Calculated volume per atom and density of crystals that contain sulfur

Calculations with BLYP, run in GPAW, provide the volume per atom and density of the 7 crystals that contain sulfur listed below. The mean atomic mass given in the table is derived from the composition rather than from the calculations.

| crystal | volume per atom (Å³) | density (g/cm³) | mean atomic mass (u) |
|---|---|---|---|
| PbS (rock salt) | 28.93 | 7 | 119.6 |
| ZrS (rock salt) | 18.74 | 5 | 61.6 |
| CdS (wurtzite) | 27.46 | 4 | 72.2 |
| BaS (rock salt) | 35.16 | 4 | 84.7 |
| ZnS (wurtzite) | 21.15 | 4 | 48.7 |
| BeS (zinc blende) | 14.94 | 2 | 20.5 |
| MgS (wurtzite) | 23.61 | 2 | 28.2 |

A higher mean atomic mass is usually accompanied by a larger volume per atom in this table. Not every crystal fits. ZrS has a higher mean atomic mass than MgS (61.6 u against 28.2 u), but a smaller volume per atom (18.74 Å³ against 23.61 Å³). For the 3 crystals that have the rock-salt structure, the volume per atom averages 27.61 Å³. The other crystals have a mean value of 21.79 Å³. At the upper end of the range of volumes per atom stands BaS with 35.16 Å³, and at the lower end BeS with 14.94 Å³.